**Calculated volume per atom and density for crystals of two elements**

The table below lists volume per atom and density for 10 crystals of two elements, calculated with AM05 in VASP. The mean atomic mass needs no calculation. It is fixed by the formula.

| crystal | mean atomic mass (u) | volume per atom (Å³) | density (g/cm³) |
|---|---|---|---|
| NbAl5 (P6_322) | 38 | 15.955 | 3.95 |
| GeSn (Pmma) | 96 | 29.009 | 5.48 |
| TlBr (rock salt) | 142 | 36.975 | 6.38 |
| FeSi (P2_13) | 42 | 10.625 | 6.56 |
| V3Cr (Fm-3m) | 51 | 12.376 | 6.87 |
| SnO2 (Pbcn) | 50 | 11.990 | 6.96 |
| NiO (R-3m) | 37 | 8.706 | 7.12 |
| CuAg2 (I4/mcm) | 93 | 15.331 | 10.08 |
| Cu2Ir (I4/mmm) | 106 | 12.377 | 14.28 |
| AgAu (Pmmn) | 152 | 16.774 | 15.09 |

Mean atomic mass generally follows volume per atom: crystals whose volume per atom is larger mostly have a higher mean atomic mass. NbAl5 and V3Cr do not fit this pattern. Volume per atom is larger for NbAl5 (15.955 Å³ against 12.376 Å³), while its mean atomic mass is lower (38 u against 51 u). The largest volume per atom in the table belongs to TlBr at 36.975 Å³, the smallest to NiO at 8.706 Å³.